### The volumes per atom of crystals of space group Pm-3m

For 14 crystals of space group Pm-3m, the volumes per atom below were computed with PBE using VASP 6.6.1. The mean atomic mass is not a calculated result. It follows directly from the formula.

```
crystal,mean atomic mass (u),volume per atom (Å³)
Ba4N,112.67,42.3
K3TeH,49.18,31.4
VAl3N4,23.49,8.6
Pb3Bi2,207.91,44.4
Ba2W3,165.24,28.9
MgCd3O4,53.19,12.9
Hf2B3,77.88,14.7
TiH3Br,26.16,10.6
Sn4H,95.17,23.0
HfOs3W,186.60,20.7
CaSn4,102.98,37.9
V3NiMo,61.49,17.8
Ba3TeC3,82.23,38.0
Mg2Zr3,64.46,26.7
```

For Pb3Bi2 the volume per atom is 44.4 Å³. No crystal in the table goes above that. For VAl3N4 it is 8.6 Å³, and none goes below. Now compare mean atomic mass and volume per atom. Crystals with a higher mean atomic mass mostly have a larger volume per atom as well. This is a tendency, not a strict rule. The trend does not hold for every pair. Compare HfOs3W with Ba3TeC3. The mean atomic mass of HfOs3W is 186.60 u, that of Ba3TeC3 is 82.23 u. But the volume per atom of HfOs3W is smaller, at 20.7 Å³ against 38.0 Å³. The mean volume per atom is 36.4 Å³ for the 3 crystals that contain barium. It is 22.6 Å³ for the others in the table.